This brief covers 13 crystals that contain phosphorus. The maximum zone-centre phonon frequency without LO shift, bulk modulus, formation energy and Young's modulus in the table come from my SevenNet-l3i5 calculations in SevenNet 0.13.0.

| crystal | structure | max. phonon at Γ, no LO shift (cm⁻¹) | bulk modulus (GPa) | formation energy (eV/atom) | Young's modulus (GPa) |
|---|---|---|---|---|---|
| Ta2WMoP4 | P3m1 | 404 | 221.9 | -0.805 | 263.11 |
| Ta2AsP | P-6m2 | 342 | 148.6 | -0.730 | 229.64 |
| ZrFeP | P-62m | 380 | 221.5 | -1.046 | 180.38 |
| Ti6P5C | P2/m | 594 | 142.9 | -1.130 | 143.97 |
| NbReP | Pnma | 378 | 283.4 | -0.605 | 141.06 |
| AlGaIn3P5 | Cm | 404 | 60.9 | -0.344 | 92.95 |
| TaPO | C2/m | 685 | 109.9 | -1.331 | 80.58 |
| GaIn2As2P | Cm | 329 | 54.8 | -0.287 | 75.24 |
| ZnSiSbP | I2_12_12_1 | 399 | 62.6 | -0.111 | 70.09 |
| Y4PClO4 | C2/m | 546 | 79.1 | -2.945 | 68.08 |
| Bi4PIO4 | C2/m | 446 | 46.9 | -0.838 | 63.35 |
| In5As4P | R3m | 311 | 49.8 | -0.230 | 60.45 |
| Ni2PI | Pmn2_1 | 333 | 73.3 | -0.230 | 50.57 |

I find the highest formation energy for ZnSiSbP (-0.111 eV/atom) and the lowest for Y4PClO4 (-2.945 eV/atom). Where the formation energy is higher, the maximum zone-centre phonon frequency without LO shift is usually lower. Compare ZnSiSbP with Ta2AsP: ZnSiSbP has the higher formation energy (-0.111 eV/atom versus -0.730 eV/atom), but a maximum zone-centre phonon frequency without LO shift (399 cm⁻¹) that is higher than that of Ta2AsP (342 cm⁻¹). The tendency also fails for AlGaIn3P5 and ZrFeP. I get -0.344 eV/atom and -1.046 eV/atom for the formation energy, so AlGaIn3P5 has the higher formation energy, but I get 404 cm⁻¹ and 380 cm⁻¹ for the maximum zone-centre phonon frequency without LO shift, so its maximum zone-centre phonon frequency without LO shift is higher. Averaged over the 3 crystals that contain oxygen, the formation energy is -1.705 eV/atom, against -0.552 eV/atom for the rest.